# Effective electron mass and mean nearest-neighbour distance of crystals of space group R3 that contain oxygen

The table below lists the effective electron mass and mean nearest-neighbour distance of 10 crystals of space group R3 that contain oxygen, calculated with r2SCAN in VASP.

| crystal | electron mass (mₑ) | mean nearest-neighbour distance (Å) |
|---|---|---|
| Sc2AlGaO6 | 2.45 | 1.957 |
| Mg2TiGeO6 | 1.58 | 1.928 |
| La2ScInO6 | 0.94 | 2.159 |
| La2LuScO6 | 0.72 | 2.203 |
| Y2ScInO6 | 0.49 | 2.131 |
| Hf2InCuO6 | 0.48 | 2.042 |
| Na2BiSbO6 | 0.45 | 2.078 |
| LuScAlInO6 | 0.44 | 1.997 |
| Lu3GaO6 | 0.38 | 2.076 |
| MgCdSiGeO6 | 0.32 | 1.879 |

No clear trend linked the mean nearest-neighbour distance to the effective electron mass in this set of crystals. The effective electron mass ranged from 0.32 mₑ for MgCdSiGeO6 to 2.45 mₑ for Sc2AlGaO6.